Calculations with PBE+D3(BJ) in the unnamed code provide the Fermi velocity and lattice parameter a of 6 crystals of space group P4/mmm, which are given in the table below. Unlike the other columns, the mean atomic mass is not calculated but taken from the formula.

| crystal | mean Fermi velocity (×10⁵ m/s) | mean atomic mass (u) | a (Å) |
|---|---|---|---|
| CuBr2 | 4.67 | 74.5 | 4.79 |
| ScAgO2 | 2.14 | 46.2 | 4.03 |
| InAgO2 | 2.24 | 63.7 | 4.15 |
| CuI2 | 5.75 | 105.8 | 5.19 |
| CuCl2 | 4.18 | 44.8 | 4.49 |
| GaAgO2 | 1.99 | 52.4 | 3.80 |

Sorting the crystals by lattice parameter a gives exactly the same order as sorting them by Fermi velocity, without exception.